Crystals that contain hafnium: band gaps

For 9 crystals that contain hafnium, the table gives the band gaps as calculated with r2SCAN in GPAW. We take the structures from an earlier relaxation with PBEsol. We take the mean atomic mass from the formula, not from the calculations.

| crystal | structure | band gap (eV) | mean atomic mass (u) |
|---|---|---|---|
| Li8HfO6 | R-3 | 6.1 | 22.0 |
| Zr3HfS8 | P-43m | 1.3 | 59.1 |
| HfSnO4 | P2_1/m | 3.5 | 60.2 |
| Ba2SrHf3O9 | Cmmm | 4.2 | 69.4 |
| Hf2SiC3 | Cm | 0.0 | 70.2 |
| HfCoNiSi2 | Cmme | 0.0 | 70.5 |
| HfTiPb2O6 | Imm2 | 2.7 | 73.7 |
| ZrHfW2C2 | P3m1 | 0.0 | 110.2 |
| HfSn | P2_13 | 0.0 | 148.6 |

On average, the band gap comes to 4.1 eV for the 4 crystals that contain oxygen and to 0.3 eV for the rest. The table shows a tendency for mean atomic mass to fall where band gap rises. The tendency does not hold for Ba2SrHf3O9 and Zr3HfS8. With 4.2 eV against 1.3 eV, Ba2SrHf3O9 has the larger band gap, yet its mean atomic mass (69.4 u) is higher than that of Zr3HfS8 (59.1 u). A further case is HfTiPb2O6, which has a larger band gap than Hf2SiC3 (2.7 eV and 0.0 eV) but a mean atomic mass that is higher than the one for Hf2SiC3 (73.7 u versus 70.2 u).